We compute the shear modulus, density and elastic constant C33 of 15 crystals that contain gallium with PET-OMat-S, using UPET, and collect the results in the table.

\begin{tabular}{lrrrr}
\hline
crystal & structure & shear modulus (GPa) & density (g/cm³) & C33 (GPa) \\
\hline
GaIn4Sb4As & R-3m & 14 & 6.7 & 66.7 \\
GaIn4Sb3As2 & R3m & 20 & 5.3 & 81.1 \\
AlGa6Sb4As3 & R3m & 30 & 5.0 & 104.0 \\
Al4Ga2SbAs5 & P3m1 & 35 & 4.2 & 127.7 \\
Mn3Zn2Ga & P4/mmm & 66 & 7.4 & 136.4 \\
Mn2Al2GaPb & P4mm & 44 & 7.2 & 176.6 \\
VGa3O7 & R3m & 50 & 4.5 & 211.1 \\
Ca4Mn2Ga2O11 & P4/mmm & 66 & 4.4 & 216.8 \\
Sc2Ga3InN6 & R3 & 62 & 5.1 & 245.0 \\
V2GaNiN & P4/mmm & 66 & 6.9 & 266.5 \\
GaInN2 & P4/mmm & 107 & 7.6 & 266.5 \\
Al2Ga2Ni7 & P-6m2 & 52 & 7.4 & 284.7 \\
MnGa2 & P4/mmm & 68 & 6.7 & 294.2 \\
Mn2GaFeC & P4/mmm & 81 & 7.5 & 313.5 \\
Sc3Al4GaN8 & R-3m & 145 & 4.5 & 497.7 \\
\hline
\end{tabular}

- The elastic constant C33 ranges from 66.7 GPa for GaIn4Sb4As to 497.7 GPa for Sc3Al4GaN8.
- A higher shear modulus tends to go with a higher elastic constant C33 in this set.
- An exception is Mn3Zn2Ga, whose shear modulus of 66 GPa is higher than that of Al2Ga2Ni7 (52 GPa), while its elastic constant C33, 136.4 GPa, is lower than that of Al2Ga2Ni7, 284.7 GPa.
- The 4 crystals that contain antimony have a mean elastic constant C33 of 94.9 GPa, the others one of 264.5 GPa.